Computed maximum zone-centre phonon frequency without LO shift, bulk modulus and mean nearest-neighbour distance for crystals that contain tellurium

We calculated the maximum zone-centre phonon frequency without LO shift, bulk modulus and mean nearest-neighbour distance of 9 crystals that contain tellurium using Stillinger-Weber as implemented in LAMMPS. The table below collects the values.

| crystal | max. phonon at Γ, no LO shift (cm⁻¹) | bulk modulus (GPa) | mean nearest-neighbour distance (Å) |
|---|---|---|---|
| Zn5TeSe4 (R3m) | 329 | 74 | 2.47 |
| Zn5CdTe5S (P3m1) | 391 | 57 | 2.58 |
| Cd4TeSeS2 (Pm) | 355 | 54 | 2.57 |
| HgTe (P6_422) | 156 | 53 | 2.87 |
| Hg8Te2Se3S3 (P3m1) | 333 | 53 | 2.60 |
| Zn2Hg2Te3Se (Pm) | 282 | 52 | 2.60 |
| Zn2Cd2Te3Se (P3m1) | 291 | 51 | 2.63 |
| ZnCd4Te3Se2 (R3m) | 289 | 49 | 2.64 |
| Hg3TeSe2 (P3m1) | 211 | 47 | 2.66 |

At one end of the range was Zn5TeSe4, with a bulk modulus of 74 GPa. At the other was Hg3TeSe2, with 47 GPa. Crystals with a larger mean nearest-neighbour distance mostly had a lower bulk modulus. One exception was HgTe compared with Zn2Cd2Te3Se. Its mean nearest-neighbour distance was larger, at 2.87 Å versus 2.63 Å, but its bulk modulus, at 53 GPa, was higher than the 51 GPa of Zn2Cd2Te3Se.